Crystals that contain gallium: minimum direct gaps

This table covers 9 crystals that contain gallium. It gives their minimum direct gaps, calculated with PBEsol. The program was CP2K 2026.2. The atomic positions and cells were relaxed with r2SCAN before this step. Mean atomic mass comes from the chemical formula alone, not from the calculations.

```
crystal     structure  mean atomic mass (u)  minimum direct gap (eV)
ZnGa2SnN4          Pm                 47.45                     0.28
AlGa2In2P5        R3m                 55.09                     0.67
Al4GaSb5         Imm2                 78.65                     1.02
Ga2O3        P6_3/mmc                 37.49                     2.05
ScAlGa2N4          Pm                 33.43                     2.66
Al2Ga2SiO8       C2/m                 26.88                     3.53
Li4AlGa3O8         P1                 24.49                     3.58
BaGaBO4          Pnma                 40.27                     3.61
SrGaBO4          Pnma                 33.16                     3.70
```

As a rule, the mean atomic mass is lower where the minimum direct gap is larger. The rule is not strict. Compare Al4GaSb5 and ZnGa2SnN4. The minimum direct gap of Al4GaSb5 is larger: 1.02 eV against 0.28 eV. But its mean atomic mass is higher: 78.65 u against 47.45 u. BaGaBO4 and ScAlGa2N4 form a further exception. With 3.61 eV, BaGaBO4 has a larger minimum direct gap than ScAlGa2N4 with 2.66 eV. But the mean atomic mass of BaGaBO4 is higher: 40.27 u for BaGaBO4, 33.43 u for ScAlGa2N4. Crystals that contain oxygen: 5 entries, mean minimum direct gap 3.29 eV. All others: mean minimum direct gap 1.16 eV. The largest minimum direct gap belongs to SrGaBO4, at 3.70 eV. The smallest minimum direct gap belongs to ZnGa2SnN4, at 0.28 eV.